### Calculated densities of crystals of space group R-3m that contain cadmium

We calculate the densities of 15 crystals of space group R-3m that contain cadmium with PBEsol, using VASP 6.6.1, and collect the values in the table below. We take the mean atomic mass directly from the formula rather than from the calculations.

| crystal | density (g/cm³) | mean atomic mass (u) |
|---|---|---|
| CdPb3Se2S2 | 7.8 | 119.5 |
| Li6ZnCd | 2.7 | 27.4 |
| CdPb3Te2Se2 | 8.1 | 143.4 |
| CdHgO2 | 8.7 | 86.2 |
| Cd6SbAs3 | 6.4 | 102.1 |
| CdSnAs2 | 7.1 | 95.2 |
| CdSnTe2 | 7.0 | 121.6 |
| SrCdI2F2 | 5.1 | 82.0 |
| HgCdTe2 | 8.7 | 142.1 |
| Ca4Li2ZnCd | 2.7 | 44.0 |
| CdPb3S4 | 7.4 | 107.8 |
| MgCd3 | 7.1 | 90.4 |
| Cd5TeS4 | 6.4 | 81.8 |
| ScIn3Cd2O8 | 6.4 | 53.0 |
| Cd4TeSe3 | 7.2 | 101.8 |

The mean atomic mass and the density largely go together: a higher mean atomic mass usually comes with a higher density. The tendency does not hold for CdSnTe2 and CdHgO2. With 121.6 u against 86.2 u, CdSnTe2 has the higher mean atomic mass, yet its density is lower: 7.0 g/cm³ against 8.7 g/cm³. What makes CdSnTe2 less dense than CdHgO2 is the space its atoms occupy, 28.940 Å³ per atom against 16.452 Å³. This more than compensates for their higher mean mass.